Table of densities of states near the Fermi level for crystals of two elements

Below you find the densities of states near the Fermi level of 11 crystals of two elements. None of these values were measured. They were calculated with PBE in FLEUR. The crystal structures were relaxed before these calculations. This was done with another method, LDA. The column with the mean atomic mass needs no calculation. You can get it from the formula alone.

| crystal | structure | mean atomic mass (u) | DOS within 0.2 eV of the Fermi level (states/eV per atom) |
|---|---|---|---|
| Be3Cu | C2/m | 22.6 | 0.16 |
| BaAl4 | I4/mmm | 49.1 | 0.27 |
| MgZn | WC type | 44.8 | 0.29 |
| CoSi2 | fluorite | 38.4 | 0.33 |
| TaC | zinc blende | 96.5 | 0.35 |
| TaW5 | P2/m | 183.4 | 0.36 |
| MoAs | I4_1md | 85.4 | 0.69 |
| ZnNi | R-3m | 62.0 | 0.70 |
| Co3Pd | Pmm2 | 70.8 | 0.77 |
| LiPt7 | Fm-3m | 171.6 | 1.12 |
| TaNb5 | P2/m | 107.6 | 1.40 |

Let us start with the density of states near the Fermi level. TaNb5 has the highest density of states near the Fermi level in the table, at 1.40 states/eV per atom. Be3Cu has the lowest, at 0.16 states/eV per atom. Now compare the mean atomic mass with the density of states near the Fermi level. Crystals with a higher mean atomic mass mostly have a higher density of states near the Fermi level as well. This is a tendency, not a strict rule. Here is one exception. The mean atomic mass of TaC is 96.5 u, and that of ZnNi is 62.0 u. So TaC has the higher mean atomic mass. But the density of states near the Fermi level of TaC is lower: 0.35 states/eV per atom, compared with 0.70 states/eV per atom for ZnNi.